Table of densities of states near the Fermi level for crystals of space group I4_1md

This table holds calculated values of the densities of states near the Fermi level for 9 crystals of space group I4_1md. The calculations were done in FLEUR at the PBE level. All structures had first been relaxed with PBEsol, and the calculations were then done on those structures. Unlike the other columns, the mean atomic mass needs no calculation of the crystal. The formula fixes it.

```
crystal  DOS within 0.2 eV of the Fermi level (states/eV per atom)  mean atomic mass (u)
TiMoN                                                        0.824                    53
WAs                                                          0.625                   129
TaGe                                                         0.856                   127
TiWN                                                         0.564                    82
MoAs                                                         0.702                    85
MoP                                                          0.593                    63
TiMoC                                                        0.677                    52
WMoN                                                         0.632                    98
WP                                                           0.526                   107
```

The density of states near the Fermi level ranges from 0.526 states/eV per atom for WP up to 0.856 states/eV per atom for TaGe. If we compare the density of states near the Fermi level with the mean atomic mass, no consistent pattern appears for these crystals. WAs and WMoN have nearly the same density of states near the Fermi level (0.625 states/eV per atom and 0.632 states/eV per atom), yet their values of mean atomic mass differ clearly: 129 u against 98 u. The 4 crystals that contain tungsten have a mean density of states near the Fermi level of 0.587 states/eV per atom, while the others have a mean of 0.730 states/eV per atom.